Silver-doped crystals that contain silicon compared by density of states near the Fermi level and substitution energy

Here we compare density of states near the Fermi level and substitution energy for 10 silver-doped crystals that contain silicon. The values come from calculations with PBE, run in the unnamed code.

| crystal | crystal structure | defect | DOS within 0.4 eV of the Fermi level (states/eV per atom) | substitution energy (eV) |
|---|---|---|---|---|
| HfTiSi2 | Pmc2_1 | Ag-doped, cell of 32 atoms | 0.41 | 3.1 |
| ZrTi3Si4 | Pm | Ag-doped, cell of 32 atoms | 0.47 | 3.1 |
| CoNi4Si10 | Immm | Ag-doped, cell of 30 atoms | 0.27 | 3.4 |
| Ni4Si3Ge | R3 | Ag-doped, cell of 32 atoms | 0.44 | 2.3 |
| CoSi | CsCl type | Ag-doped, cell of 32 atoms | 0.64 | 3.3 |
| Ti3TaSi4 | Pmmm | Ag-doped, cell of 32 atoms | 0.59 | 2.2 |
| CoCuSi4 | R-3m | Ag-doped, cell of 24 atoms | 0.29 | 1.4 |
| CoNi3Si8 | Cmmm | Ag-doped, cell of 24 atoms | 0.28 | 3.4 |
| ZrWMo2Si4 | Pmm2 | Ag-doped, cell of 32 atoms | 0.53 | 0.9 |
| ZnSiAs2 | R3m | Ag-doped, cell of 28 atoms | 0.23 | 1.2 |

Knowing the substitution energy of a crystal here does not help predict its density of states near the Fermi level. Of the crystals listed, 3 contain nickel. On average their substitution energy is 3.0 eV, against 2.2 eV for the rest. Each defect is neutral. The energies count atoms as exchanged with the pure elements.